# A table of crystals that contain oxygen with their band gap and mean nearest-neighbour distance

The table covers 12 crystals that contain oxygen. Its columns give the band gap and mean nearest-neighbour distance, computed with PBEsol+D3 in GPAW.

\begin{tabular}{lrrr}
\hline
crystal & structure & band gap (eV) & mean nearest-neighbour distance (Å) \\
\hline
Si2N2O & Cmc2\_1 & 5.039 & 1.6758 \\
ZnAl2O4 & spinel & 3.998 & 1.9213 \\
LaAlO3 & cubic perovskite & 3.442 & 2.0381 \\
LaGaO3 & cubic perovskite & 3.302 & 2.1021 \\
MgZnO2 & P4/mmm & 1.644 & 2.1064 \\
KAuSeO6 & P312 & 1.488 & 1.9329 \\
In2O3 & R-3c & 1.217 & 2.1204 \\
SnO2 & rutile & 1.096 & 2.0539 \\
PbGeO3 & cubic perovskite & 0.000 & 2.0749 \\
Ca6GeSnO2 & Fm-3m & 0.000 & 2.5432 \\
Ba3PbO & Pm-3m & 0.000 & 2.9229 \\
Ba3SnO & Pm-3m & 0.000 & 2.9138 \\
\hline
\end{tabular}

Compare the mean nearest-neighbour distance with the band gap. In most cases the crystal whose mean nearest-neighbour distance is larger has the smaller band gap. MgZnO2 and SnO2 break the pattern. With 2.1064 Å against 2.0539 Å, MgZnO2 has the larger mean nearest-neighbour distance. Its band gap of 1.644 eV is larger than the 1.096 eV of SnO2. LaGaO3 has a mean nearest-neighbour distance of 2.1021 Å, and PbGeO3 one of 2.0749 Å. That is nearly the same. Yet the band gap is 3.302 eV for LaGaO3 and 0.000 eV for PbGeO3.